## Mean nearest-neighbour distance and maximum atomic spin moment computed for crystals that contain chromium

This table holds mean nearest-neighbour distance and maximum atomic spin moment for 6 crystals that contain chromium, each obtained from PW91 calculations run in VASP 6.6.1.

```
crystal             mean nearest-neighbour distance (Å)  max. spin moment of an atom (μB)
VCr2O4 (spinel)                                    1.99                             3.077
VMnCr4O8 (F-43m)                                   1.99                             4.206
MnCr2O4 (spinel)                                   2.02                             4.334
CrSi2 (fluorite)                                   2.45                             2.327
NaCrSe2 (R-3m)                                     2.67                             3.033
CrRh3 (Cu3Au type)                                 2.68                             1.815
```

Where the maximum atomic spin moment is larger, the mean nearest-neighbour distance is usually smaller. Compare MnCr2O4 with VCr2O4: maximum atomic spin moment 4.334 μB and 3.077 μB, mean nearest-neighbour distance 2.02 Å and 1.99 Å. Here the larger maximum atomic spin moment comes with the larger mean nearest-neighbour distance. The maximum atomic spin moment barely differs between VCr2O4 (3.077 μB) and NaCrSe2 (3.033 μB). The mean nearest-neighbour distance does: 1.99 Å against 2.67 Å.